The table below lists the ionisation energy, electron affinity and band gap of 21 films with (11-20) faces, all calculated with PBE+D3 in CP2K 2026.2. Before these calculations, each structure was relaxed with another method, PBEsol.

```json
[
  {"crystal": "Ge3Sn(11-20)", "crystal structure": "R3m", "film": "6.3 Å, H-capped", "ionisation energy (eV)": 4.69, "electron affinity (eV)": 3.63, "band gap (eV)": 1.06},
  {"crystal": "ZnS(11-20)", "crystal structure": "R3m", "film": "5.7 Å", "ionisation energy (eV)": 5.99, "electron affinity (eV)": 3.20, "band gap (eV)": 2.79},
  {"crystal": "Ba2Ag2BiP(11-20)", "crystal structure": "P-6m2", "film": "9.4 Å", "ionisation energy (eV)": 3.53, "electron affinity (eV)": 2.95, "band gap (eV)": 0.58},
  {"crystal": "Si3GeSn2(11-20)", "crystal structure": "P3m1", "film": "4.1 Å, H-capped", "ionisation energy (eV)": 5.03, "electron affinity (eV)": 3.00, "band gap (eV)": 2.03},
  {"crystal": "Al2GaN3(11-20)", "crystal structure": "P3m1", "film": "6.2 Å", "ionisation energy (eV)": 5.71, "electron affinity (eV)": 3.49, "band gap (eV)": 2.22},
  {"crystal": "AlGaAsN(11-20)", "crystal structure": "R3m", "film": "7.1 Å", "ionisation energy (eV)": 4.97, "electron affinity (eV)": 4.50, "band gap (eV)": 0.47},
  {"crystal": "AlGa2As3(11-20)", "crystal structure": "P3m1", "film": "4.0 Å", "ionisation energy (eV)": 5.38, "electron affinity (eV)": 3.71, "band gap (eV)": 1.67},
  {"crystal": "MgZn3O4(11-20)", "crystal structure": "P3m1", "film": "6.5 Å", "ionisation energy (eV)": 5.95, "electron affinity (eV)": 4.14, "band gap (eV)": 1.80},
  {"crystal": "CsBrF6(11-20)", "crystal structure": "R-3", "film": "8.0 Å", "ionisation energy (eV)": 8.35, "electron affinity (eV)": 4.38, "band gap (eV)": 3.97},
  {"crystal": "Al2InP3(11-20)", "crystal structure": "P3m1", "film": "7.9 Å", "ionisation energy (eV)": 5.75, "electron affinity (eV)": 4.31, "band gap (eV)": 1.43},
  {"crystal": "Mg2ZnO3(11-20)", "crystal structure": "P-3m1", "film": "7.5 Å", "ionisation energy (eV)": 4.57, "electron affinity (eV)": 3.44, "band gap (eV)": 1.14},
  {"crystal": "Zn3Cd2Te2S3(11-20)", "crystal structure": "R3m", "film": "4.1 Å", "ionisation energy (eV)": 5.76, "electron affinity (eV)": 3.20, "band gap (eV)": 2.55},
  {"crystal": "Mg2ZnS3(11-20)", "crystal structure": "P-3m1", "film": "9.1 Å", "ionisation energy (eV)": 5.03, "electron affinity (eV)": 4.02, "band gap (eV)": 1.02},
  {"crystal": "Ga2In3As2P3(11-20)", "crystal structure": "R3m", "film": "8.2 Å", "ionisation energy (eV)": 5.17, "electron affinity (eV)": 3.93, "band gap (eV)": 1.24},
  {"crystal": "GaInSb2(11-20)", "crystal structure": "P3m1", "film": "6.7 Å", "ionisation energy (eV)": 4.81, "electron affinity (eV)": 4.31, "band gap (eV)": 0.50},
  {"crystal": "InAlN2(11-20)", "crystal structure": "P3m1", "film": "5.0 Å", "ionisation energy (eV)": 5.13, "electron affinity (eV)": 4.36, "band gap (eV)": 0.76},
  {"crystal": "Zn2SeS(11-20)", "crystal structure": "P3m1", "film": "5.8 Å", "ionisation energy (eV)": 6.03, "electron affinity (eV)": 3.44, "band gap (eV)": 2.59},
  {"crystal": "GaIn4As3P2(11-20)", "crystal structure": "R3m", "film": "6.3 Å", "ionisation energy (eV)": 5.03, "electron affinity (eV)": 4.57, "band gap (eV)": 0.46},
  {"crystal": "Al2AsP(11-20)", "crystal structure": "R3m", "film": "3.9 Å", "ionisation energy (eV)": 5.82, "electron affinity (eV)": 3.70, "band gap (eV)": 2.11},
  {"crystal": "Cd2TeSe(11-20)", "crystal structure": "R3m", "film": "8.9 Å", "ionisation energy (eV)": 5.45, "electron affinity (eV)": 4.02, "band gap (eV)": 1.42},
  {"crystal": "AlGaBi2(11-20)", "crystal structure": "P3m1", "film": "8.9 Å", "ionisation energy (eV)": 4.43, "electron affinity (eV)": 3.79, "band gap (eV)": 0.64}
]
```

- Of all the crystals in the table, CsBrF6(11-20) has the largest band gap, at 3.97 eV, and GaIn4As3P2(11-20) has the smallest, at 0.46 eV.
- As a rule of thumb, the ionisation energy follows the band gap here. A crystal whose band gap is larger mostly has an ionisation energy that is higher.
- The tendency does not hold everywhere. Compared with GaIn4As3P2(11-20), Mg2ZnO3(11-20) has a larger band gap (1.14 eV against 0.46 eV) but a lower ionisation energy (4.57 eV against 5.03 eV).
- Of the crystals in the table, 5 contain indium. Their mean band gap is 0.88 eV, against 1.75 eV for the others.